Results for effective electron mass, mean nearest-neighbour distance and effective hole mass of crystals of space group P2/m

The table lists the effective electron mass, mean nearest-neighbour distance and effective hole mass of 8 crystals of space group P2/m, as calculated with rev-vdW-DF2 in VASP 6.6.1.

```
crystal    electron mass (mₑ)  mean nearest-neighbour distance (Å)  hole mass (mₑ)
ZnCdH4O4                 0.32                                 1.23             1.2
HfPt2SnS8                0.46                                 2.44             0.7
HfSeS                    0.40                                 2.59             0.3
HfPtS4                   0.42                                 2.45             0.6
SnPbCl4                  0.53                                 2.89             1.2
LaScO3                   1.32                                 2.19             1.6
GeBiSbTe4                0.12                                 3.02             0.1
ScSbTeSe2                0.39                                 2.76             0.3
```

For GeBiSbTe4 a mean nearest-neighbour distance of 3.02 Å was obtained, the largest in the set, and for ZnCdH4O4 one of 1.23 Å, the smallest. Where the effective hole mass is larger, the mean nearest-neighbour distance is mostly smaller. An exception is found in SnPbCl4 and HfPtS4: the effective hole mass of SnPbCl4 is larger (1.2 mₑ against 0.6 mₑ), yet its mean nearest-neighbour distance is larger (2.89 Å against 2.45 Å).